Listed below are 6 crystals of space group F-43m that contain germanium together with their density and lattice parameter a. These quantities were computed at the MACE-MPA-0+D3(BJ) level, and MACE was used for all calculations.

```
crystal    density (g/cm³)  a (Å)
HfMnIrGe              13.8   6.22
TiMnIrGe              11.4   5.99
ZrMnIrGe              11.1   6.26
Mg4SiGeO8              3.9   8.22
SiGeO4                 2.4   7.71
TiGeO4                 2.2   8.20
```

On the whole, crystals with a higher density are found to have a smaller lattice parameter a. An exception is found for HfMnIrGe and TiMnIrGe. The density of HfMnIrGe is higher (13.8 g/cm³ against 11.4 g/cm³), yet its lattice parameter a is larger (6.22 Å against 5.99 Å). Along the series TiMnIrGe 5.99 Å, ZrMnIrGe 6.26 Å, HfMnIrGe 6.22 Å, in which one element is exchanged for the one below it in the same group, the lattice parameter a does not follow a monotonic course.